**Calculated volume per atom and density for crystals that contain platinum**

Here are 8 crystals that contain platinum, each with its volume per atom and density. None of these numbers is measured. They come from optB88-vdW calculations that I ran in CP2K 2026.2.

```
crystal     structure  volume per atom (Å³)  density (g/cm³)
AlCuPt2F12        P-1                 12.19              6.0
NiPtRu2          P3m1                 13.77             13.7
ZnPt           P4/mmm                 14.80             14.6
CaPt2P2        I4/mmm                 17.59              9.3
Rb2PtH4        I4/mmm                 20.62              4.3
PtMoSe4         P-3m1                 22.33              7.5
PdPtSe4        P2_1/c                 23.28              7.3
TaPtTe4          P2/m                 29.24              8.4
```

I looked for a link between the volume per atom and the density in these crystals and did not find a clear one. A crystal's density is its mean atomic mass over its volume per atom. If the mass is given in u and the volume in Å³, a factor of 1.6605 converts the result to g/cm³. The highest density in the table belongs to ZnPt, at 14.6 g/cm³, and the lowest to Rb2PtH4, at 4.3 g/cm³.